Below are the elastic constant C13, Young's modulus and elastic constant C44 of 10 crystals that contain gallium. All values come from calculations with SevenNet-l3i5+D3(BJ) in SevenNet.

| crystal | C13 (GPa) | Young's modulus (GPa) | C44 (GPa) |
|---|---|---|---|
| GaInSe2 (R3m) | 10.31 | 32 | 7 |
| BaGaBCl2O3 (P6_3/m) | 20.83 | 50 | 8 |
| Ga2InP3 (P6_3mc) | 40.41 | 86 | 27 |
| Sc2GaInN4 (P-42m) | 125.51 | 129 | 63 |
| ScGaIn4N6 (P3) | 91.33 | 134 | 47 |
| ScGaIn2O6 (R3) | 114.56 | 178 | 65 |
| YGa2InO6 (P-3m1) | 131.26 | 182 | 94 |
| ScAlGa2O6 (R3) | 117.22 | 234 | 84 |
| Sc4GaN5 (R-3m) | 109.78 | 287 | 101 |
| AlGaO3 (R32) | 118.56 | 289 | 99 |

In general, a higher elastic constant C44 goes with a higher Young's modulus in this table. An exception is Sc2GaInN4 against ScGaIn4N6: Sc2GaInN4 has the higher elastic constant C44 of the two (63 GPa against 47 GPa), yet its Young's modulus of 129 GPa is lower than that of ScGaIn4N6 (134 GPa).